The table below holds calculated values of elastic constant C33, maximum zone-centre phonon frequency without LO shift, density and Young's modulus for 16 crystals of four elements. All of them come from PET-OMat-S+D3(BJ) runs in UPET.

| crystal | structure | C33 (GPa) | max. phonon at Γ, no LO shift (cm⁻¹) | density (g/cm³) | Young's modulus (GPa) |
|---|---|---|---|---|---|
| ScAl2InN4 | P4/mmm | 347.56 | 750.74 | 5.410 | 357.4 |
| Sc2AlIn2N5 | R3m | 400.33 | 660.93 | 6.165 | 304.2 |
| ZrTiCo2Sb2 | P-4m2 | 288.37 | 272.80 | 7.981 | 207.8 |
| CdMoSiO6 | P312 | 148.61 | 760.85 | 5.384 | 152.3 |
| Al2BAsP2 | I-4m2 | 178.90 | 642.73 | 3.135 | 133.9 |
| Al2Ga2InP5 | R3m | 161.52 | 469.29 | 3.624 | 109.8 |
| TaNb2AsO10 | P-4 | 94.00 | 992.25 | 5.291 | 103.9 |
| LuCuIN | P3m1 | 116.65 | 574.04 | 8.127 | 94.5 |
| WMoTe2Se2 | P-6m2 | 68.74 | 336.12 | 8.732 | 86.3 |
| Al2InSbAs2 | I-4m2 | 85.45 | 352.49 | 4.569 | 77.0 |
| MgCdPb2P4 | I-4 | 70.24 | 360.27 | 5.311 | 54.8 |
| MgZn2Te2Se | I-4m2 | 66.08 | 305.59 | 4.880 | 48.8 |
| Cu2HgGeTe4 | I-42m | 62.24 | 227.07 | 6.700 | 48.1 |
| TiSnSe2S2 | P3m1 | 38.00 | 337.86 | 4.852 | 43.5 |
| Ga4In4Se5S3 | P3m1 | 41.70 | 303.09 | 4.958 | 41.7 |
| InAgHg2Te4 | I-42m | 50.19 | 162.24 | 6.858 | 35.7 |

- Of all entries, ScAl2InN4 reaches the highest Young's modulus (357.4 GPa), while InAgHg2Te4 stays at the lowest (35.7 GPa).
- Crystals with a higher Young's modulus mostly have a higher elastic constant C33 as well.
- TiSnSe2S2 breaks the pattern relative to InAgHg2Te4. Its Young's modulus is higher (43.5 GPa against 35.7 GPa), and still its elastic constant C33 is lower (38.00 GPa against 50.19 GPa).
- We split the table: the 3 crystals that contain nitrogen average 252.0 GPa in Young's modulus, the others 88.0 GPa.

These results say nothing about whether every crystal here can actually be made. Some are known only from calculations.